### Computed values of substitution energy, change in volume per atom and maximum gap near the Fermi level for point defects in crystals that contain sulfur

The table below lists the substitution energy, change in volume per atom and maximum gap near the Fermi level of 9 point defects in crystals that contain sulfur, as I calculated them with r2SCAN+rVV10 in the unnamed code.

| crystal | crystal structure | defect | substitution energy (eV) | change in volume (%) | max. gap near the Fermi level (eV) |
|---|---|---|---|---|---|
| WMoS4 | P-6m2 | I-doped, cell of 24 atoms | 2.56 | 3.109 | 0.71 |
| ZnS | wurtzite | Zr-doped, cell of 36 atoms | 1.03 | 1.988 | 2.50 |
| Mo3TeSeS4 | Cm | Br-doped, cell of 45 atoms | 1.62 | 1.023 | 0.88 |
| Pt2Sn3S10 | C2/m | Br-doped, cell of 45 atoms | 0.47 | 0.871 | 1.43 |
| Cu2SiS3 | Cc | V-doped, cell of 36 atoms | −0.82 | 0.702 | 0.78 |
| W2SeS3 | P-3m1 | As-doped, cell of 36 atoms | 1.60 | −0.601 | 0.68 |
| CuInS2 | I-42d | Ag-doped, cell of 32 atoms | 1.81 | −0.734 | 0.42 |
| GeSb4Te6S | P-3m1 | Cd-doped, cell of 48 atoms | −0.39 | −1.162 | 0.45 |
| ZrS2 | CdI2 type | W-doped, cell of 27 atoms | 4.50 | −2.336 | 0.36 |

In this table the largest maximum gap near the Fermi level belongs to Zr-doped ZnS, with 2.50 eV, and the smallest maximum gap near the Fermi level to W-doped ZrS2, with 0.36 eV. In most pairs of crystals, the one with the larger maximum gap near the Fermi level also has the larger change in volume per atom. The tendency does not hold for Br-doped Pt2Sn3S10 and I-doped WMoS4. The maximum gap near the Fermi level of Br-doped Pt2Sn3S10 is larger (1.43 eV against 0.71 eV), but its change in volume per atom (0.871 %) is smaller than that of I-doped WMoS4 (3.109 %).

I consider only neutral defects, with energies given for atoms exchanged with the pure elements.